Mean nearest-neighbour distance, band gap and effective hole mass of crystals of four elements

The table covers 12 crystals of four elements. Their mean nearest-neighbour distance, band gap and effective hole mass were not measured but calculated, using PBEsol as implemented in the unnamed plane-wave code. The column of mean atomic mass was derived from the chemical formula alone and was not calculated.

```
crystal     structure  mean atomic mass (u)  mean nearest-neighbour distance (Å)  band gap (eV)  hole mass (mₑ)
LuYSi2O7           C2                  39.3                                 1.74           4.73           2.568
AgHgAsS3           Cc                  79.9                                 2.35           1.10           0.835
YTaSi2O8        I-4m2                  37.8                                 1.72           3.48           2.416
Al2GeO4F2        Pnma                  25.4                                 1.79           4.23           2.103
ZrPbSeO2       P4/mmm                  81.9                                 2.37           0.90           0.169
Sr2TaBiO6        Pmm2                  66.1                                 2.08           1.76           1.179
MgZn3Si4N8         P1                  27.8                                 1.82           3.42           1.149
LaTaPb2O6        I4/m                  83.0                                 2.15           1.50           0.638
Mg2SiSnO6          R3                  29.1                                 1.88           3.54           2.172
TiZn2GeO6          R3                  34.7                                 1.90           2.60           2.717
ScBi3Se2O4       Amm2                  89.4                                 2.36           1.30           0.678
AlAgSiS4          I-4                  41.6                                 2.21           2.76           1.334
```

The effective hole mass ranged from 0.169 mₑ for ZrPbSeO2 to 2.717 mₑ for TiZn2GeO6. Where the band gap was larger, the effective hole mass was mostly larger too. An example that did not follow was Al2GeO4F2 against TiZn2GeO6. The band gap was 4.23 eV for Al2GeO4F2 and 2.60 eV for TiZn2GeO6, yet the effective hole mass of Al2GeO4F2 (2.103 mₑ) was smaller than that of TiZn2GeO6 (2.717 mₑ).